Crystals of three elements and their Young's modulus and longitudinal speed of sound

I ran PBEsol calculations in Quantum ESPRESSO for 11 crystals of three elements. The table gives their Young's modulus and longitudinal speed of sound.

```
crystal,structure,Young's modulus (GPa),longitudinal speed of sound (km/s)
CsAg2I3,Cmcm,14.07,1.891
LiSrH3,cubic perovskite,111.24,6.081
ZnHgSe2,P-4m2,52.63,3.482
In2SbP,P3m1,60.48,3.933
Cd2HgF6,P-3m1,71.10,4.351
Sr2SO,P4/mmm,104.45,5.388
Zr3TiH8,I4/mmm,83.46,5.792
SnSiO4,F-43m,62.56,7.381
Mg3CdO4,P-43m,98.71,6.384
Na4SeS,P4/mmm,41.46,4.635
B2TeC,I-42d,338.47,7.871
```

The longitudinal speed of sound of B2TeC is the highest here, 7.871 km/s. The longitudinal speed of sound of CsAg2I3 is the lowest, 1.891 km/s. Crystals with a higher Young's modulus mostly have a higher longitudinal speed of sound as well. It is a tendency, not a strict rule. Against this, Sr2SO has a higher Young's modulus than SnSiO4 (104.45 GPa against 62.56 GPa). Its longitudinal speed of sound, 5.388 km/s, is lower than that of SnSiO4, 7.381 km/s.